For 20 crystals with the Heusler structure, the formation energy, Fermi velocity and lattice parameter a were calculated with r2SCAN. The calculations were run in VASP 6.6.1, and the results are collected in the table.

| crystal | formation energy (eV/atom) | mean Fermi velocity (×10⁵ m/s) | a (Å) |
|---|---|---|---|
| InCuAu2 | −0.100 | 13.937 | 6.4833 |
| LiIn2Pt | −0.600 | 11.883 | 6.5492 |
| Al2NiAg | −0.263 | 11.305 | 6.0449 |
| LiCu2Ge | −0.181 | 11.076 | 5.8311 |
| Li2AgAu | −0.379 | 10.194 | 6.2236 |
| LuMgZn2 | −0.340 | 9.395 | 6.6669 |
| MnPt2Sn | −0.508 | 8.408 | 6.4208 |
| Ni2AuSi | −0.080 | 6.989 | 5.8538 |
| NiAu2Sn | 0.112 | 6.522 | 6.4632 |
| LiNi2Si | −0.498 | 5.210 | 5.4926 |
| Al2NiRh | −0.879 | 5.062 | 5.8637 |
| MnCo2Sn | −0.168 | 4.890 | 5.9568 |
| Al2NiRu | −0.740 | 4.408 | 5.8503 |
| TiZn2Co | −0.085 | 3.648 | 5.9260 |
| AlOs2W | −0.210 | 3.588 | 6.1178 |
| LiLu2Pt | −0.779 | 3.141 | 6.8516 |
| NbCo2Ir | −0.135 | 3.133 | 6.0237 |
| Hf2AlCu | −0.214 | 3.117 | 6.5533 |
| ZrRh2Sn | −0.797 | 3.109 | 6.4906 |
| TiAlFe2 | −0.280 | 2.150 | 5.7926 |

The highest formation energy in the table is found for NiAu2Sn (0.112 eV/atom), the lowest for Al2NiRh (−0.879 eV/atom). In this table, formation energy and lattice parameter a do not appear to be related in any clear way.